The table below contains 14 point defects in crystals that contain tellurium. For each of them it gives the maximum shift of a host atom, maximum gap near the Fermi level, defect formation energy and outward shift of the neighbours, which were calculated with PBE using the unnamed code.

| crystal | crystal structure | defect | max. shift of a host atom (Å) | max. gap near the Fermi level (eV) | defect formation energy (eV) | mean outward shift of neighbours (Å) |
|---|---|---|---|---|---|---|
| CdTe | zinc blende | Te vacancy, cell of 31 atoms | 0.916 | 1.0 | 1.55 | -0.090 |
| Cd6TeSe2S3 | Cm | Se vacancy (site 2 of 2), cell of 35 atoms | 0.857 | 1.0 | 2.77 | -0.230 |
| Mg2ZnCdTe4 | Cm | Te vacancy (next to 3 Mg and 1 Zn), cell of 31 atoms | 0.779 | 1.0 | 3.33 | -0.204 |
| Cu3TeS3Cl | Cm | S vacancy (site 2 of 2), +0.5% biaxial strain in the (11-20) plane, cell of 31 atoms | 0.773 | 0.7 | 0.95 | 0.379 |
| Cd2TeSe | P3m1 | Te vacancy, cell of 35 atoms | 0.772 | 0.6 | 2.11 | -0.340 |
| CdPb5Te6 | C2/m | Te-on-Pb antisite (site 2 of 3), cell of 24 atoms | 0.696 | 0.6 | 1.24 | 0.021 |
| ZrGeTe4 | Cmc2_1 | Te vacancy (site 1 of 4), cell of 35 atoms | 0.654 | 0.6 | 0.55 | -0.145 |
| CsLaZnTe3 | Cmcm | Te-on-Zn antisite, cell of 36 atoms | 0.530 | 0.8 | 1.95 | 0.390 |
| Bi3SbTe6 | – | Te vacancy (site 3 of 6), sheet, cell of 19 atoms | 0.479 | 0.2 | 1.70 | -0.118 |
| Zn2TeSe | P3m1 | Se-on-Zn antisite (next to 1 Se and 3 Te), cell of 36 atoms | 0.363 | 0.2 | 2.54 | 0.148 |
| MgTe | rock salt | Te vacancy, cell of 53 atoms | 0.161 | 0.5 | 2.49 | 0.161 |
| MgZnCdTe3 | P3m1 | Cd-on-Te antisite (next to 3 Mg and 1 Zn), cell of 24 atoms | 0.159 | 0.8 | 3.74 | 0.102 |
| Mg2ZnCd4HgTe8 | Imm2 | Zn-on-Mg antisite (site 1 of 2), cell of 32 atoms | 0.099 | 0.6 | 0.92 | -0.098 |
| NaAgTe | P4/nmm | Na vacancy, cell of 23 atoms | 0.094 | 0.5 | 1.71 | -0.042 |

- The maximum gap near the Fermi level and the maximum shift of a host atom tend to go together in this table: a larger maximum gap near the Fermi level usually comes with a larger maximum shift of a host atom.
- Compare the Cd-on-Te antisite in MgZnCdTe3 with the Te vacancy in Cd2TeSe. Although the Cd-on-Te antisite in MgZnCdTe3 has the larger maximum gap near the Fermi level (0.8 eV, against 0.6 eV for the Te vacancy in Cd2TeSe), its maximum shift of a host atom of 0.159 Å is smaller than the 0.772 Å of the Te vacancy in Cd2TeSe.
- Of all crystals in the table, the Te vacancy in CdTe has the largest maximum shift of a host atom (0.916 Å) and the Na vacancy in NaAgTe the smallest (0.094 Å).
- If the table is split into the 4 crystals that contain magnesium and the rest, the mean maximum shift of a host atom is 0.299 Å for the first group and 0.613 Å for the second.

Defect energies are given for neutral defects, with atoms exchanged with the pure elements.